### Point defects in crystals that contain zirconium: gap between filled and empty levels and maximum atomic spin moment

The table below lists the gap between filled and empty levels and maximum atomic spin moment of 11 point defects in crystals that contain zirconium, calculated with LDA in SIESTA 5.4.2. Each crystal structure had first been relaxed with r2SCAN, and these calculations build on that.

| crystal | crystal structure | defect | gap between filled and empty levels (eV) | max. spin moment of an atom (μB) |
|---|---|---|---|---|
| ZrHfGe2O8 | I-4 | F interstitial, cell of 25 atoms | 0.294 | 0.250 |
| ScZrTaO6 | P4_2nm | Ta vacancy, cell of 35 atoms | 0.290 | 1.023 |
| ZrO2 | P2_1/c | Bi-doped, cell of 48 atoms | 0.080 | 0.178 |
| ZrTiP2Cl2 | – | Bi-doped, sheet, cell of 36 atoms | 0.061 | 0.143 |
| Zr3Hf3N4O6 | Cm | 16.7% V | 0.029 | 0.962 |
| ZrHfO4 | I-4m2 | 20% Y | 0.000 | 0.127 |
| ZrGeO4 | I4_1/a | In-doped, cell of 24 atoms | 0.000 | 0.104 |
| ZrHf3O8 | P-4m2 | 8.33% Ta | 0.000 | 0.632 |
| ZrHf2GeO8 | I-42m | F interstitial, cell of 25 atoms | 0.000 | 0.193 |
| Ba4Zr3SnO12 | P4/mmm | Zr vacancy (site 1 of 2), cell of 39 atoms | 0.000 | 0.539 |
| ZrSiO4 | I4_1/a | Zr vacancy, cell of 23 atoms | 0.000 | 0.890 |

The largest maximum atomic spin moment belongs to the Ta vacancy in ScZrTaO6, and the smallest to In-doped ZrGeO4. The gap between filled and empty levels does not follow the maximum atomic spin moment in any clear way here. For the 3 crystals that contain germanium, the mean maximum atomic spin moment is 0.182 μB, while the other crystals average 0.562 μB.